## Electron mean free path at 300 K and density of crystals of space group P4/mmm

Calculations with PBEsol, run in the unnamed plane-wave code, provide the electron mean free path at 300 K and density of the 14 crystals of space group P4/mmm listed below.

| crystal | electron mean free path at 300 K (nm) | density (g/cm³) |
|---|---|---|
| Al4CuIr5 | 35.09 | 14.2 |
| NiCu2Ag | 29.81 | 9.8 |
| HfRu2Ge | 15.65 | 12.5 |
| Al2CuRh3 | 15.10 | 9.1 |
| NbVMo2 | 13.44 | 9.2 |
| AlNiCu2 | 12.90 | 7.7 |
| ScHfN2 | 11.71 | 9.3 |
| ScZrN2 | 11.27 | 6.0 |
| NbCo2Rh | 10.08 | 10.4 |
| ZrTaC2 | 6.34 | 10.5 |
| TiTaCN | 4.54 | 10.4 |
| TaAl6Cu | 4.36 | 5.5 |
| Nb3AlRu2 | 3.89 | 8.8 |
| TaV | 2.01 | 12.5 |

The electron mean free path at 300 K and the density show no evident connection across these crystals. The density is highest for Al4CuIr5, with 14.2 g/cm³, and lowest for TaAl6Cu, with 5.5 g/cm³.